We start with a table of 6 films that contain silicon. Its columns show the minimum direct gap, electron affinity and surface energy, each calculated with the unnamed plane-wave code at the r2SCAN+D3(BJ)-ATM level.

```json
[
  {"crystal": "SiGeN2O(001)", "crystal structure": "P2_1", "film": "9.6 Å", "minimum direct gap (eV)": 3.4, "electron affinity (eV)": 3.5, "surface energy (J/m²)": 1.802},
  {"crystal": "SiGeO4(010)", "crystal structure": "P2_1/c", "film": "8.7 Å", "minimum direct gap (eV)": 3.9, "electron affinity (eV)": 5.0, "surface energy (J/m²)": 1.408},
  {"crystal": "Al2SiGeO7(010)", "crystal structure": "Cm", "film": "11.8 Å", "minimum direct gap (eV)": 3.8, "electron affinity (eV)": 3.7, "surface energy (J/m²)": 2.018},
  {"crystal": "HfSiO4(010)", "crystal structure": "Cmmm", "film": "13.0 Å", "minimum direct gap (eV)": 2.2, "electron affinity (eV)": 5.3, "surface energy (J/m²)": 1.543},
  {"crystal": "Si2GeSnC2(11-20)", "crystal structure": "P3m1", "film": "5.3 Å", "minimum direct gap (eV)": 0.2, "electron affinity (eV)": 4.5, "surface energy (J/m²)": 1.275},
  {"crystal": "ThSiO4(110)", "crystal structure": "I4_1/amd", "film": "7.6 Å", "minimum direct gap (eV)": 4.6, "electron affinity (eV)": 2.6, "surface energy (J/m²)": 1.380}
]
```

There is no clear link between the minimum direct gap and the surface energy among these crystals. The highest surface energy in this table is that of Al2SiGeO7(010), 2.018 J/m², while the lowest is that of Si2GeSnC2(11-20), 1.275 J/m².